Calculated density and c-axis phonon-limited resistivity at 300 K for 10 crystals of space group P-6m2 that contain nitrogen follow. Method: PBEsol, program: unnamed code.

```json
[
  {"crystal": "TiTa3N4", "density (g/cm³)": 12.9, "c-axis phonon-limited resistivity at 300 K (μΩ cm)": 307.12},
  {"crystal": "Ti2Ta2VN5", "density (g/cm³)": 9.8, "c-axis phonon-limited resistivity at 300 K (μΩ cm)": 200.62},
  {"crystal": "HfNb5N6", "density (g/cm³)": 9.5, "c-axis phonon-limited resistivity at 300 K (μΩ cm)": 34.47},
  {"crystal": "Zr2CN", "density (g/cm³)": 7.0, "c-axis phonon-limited resistivity at 300 K (μΩ cm)": 18.80},
  {"crystal": "Hf2CN", "density (g/cm³)": 13.4, "c-axis phonon-limited resistivity at 300 K (μΩ cm)": 17.72},
  {"crystal": "Zr2TaNbN4", "density (g/cm³)": 9.6, "c-axis phonon-limited resistivity at 300 K (μΩ cm)": 16.83},
  {"crystal": "NbMo2CN2", "density (g/cm³)": 8.8, "c-axis phonon-limited resistivity at 300 K (μΩ cm)": 15.92},
  {"crystal": "Zr2HfNbN4", "density (g/cm³)": 9.3, "c-axis phonon-limited resistivity at 300 K (μΩ cm)": 15.43},
  {"crystal": "HfTi3N4", "density (g/cm³)": 8.0, "c-axis phonon-limited resistivity at 300 K (μΩ cm)": 10.63},
  {"crystal": "Ti2CN", "density (g/cm³)": 4.5, "c-axis phonon-limited resistivity at 300 K (μΩ cm)": 8.47}
]
```

- C-axis phonon-limited resistivity at 300 K is highest for TiTa3N4, at 307.12 μΩ cm, and lowest for Ti2CN, at 8.47 μΩ cm.
- The table shows a tendency for density to follow c-axis phonon-limited resistivity at 300 K. Crystals with a higher c-axis phonon-limited resistivity at 300 K mostly have a higher density.
- Zr2CN and Zr2HfNbN4 break the pattern. C-axis phonon-limited resistivity at 300 K: 18.80 μΩ cm for Zr2CN, 15.43 μΩ cm for Zr2HfNbN4. Density: 7.0 g/cm³ for Zr2CN, 9.3 g/cm³ for Zr2HfNbN4, so the density of Zr2CN is lower.
- Comparing Ti2Ta2VN5 with Hf2CN gives a further exception. With 200.62 μΩ cm, the c-axis phonon-limited resistivity at 300 K of Ti2Ta2VN5 is higher than the 17.72 μΩ cm of Hf2CN, but the density of Ti2Ta2VN5 is lower: 9.8 g/cm³ versus 13.4 g/cm³.
- The 3 crystals that contain tantalum have a mean c-axis phonon-limited resistivity at 300 K of 174.86 μΩ cm. The others average 17.35 μΩ cm.
- In the series Ti2CN 8.47 μΩ cm, Zr2CN 18.80 μΩ cm, Hf2CN 17.72 μΩ cm, c-axis phonon-limited resistivity at 300 K goes up at some steps and down at others.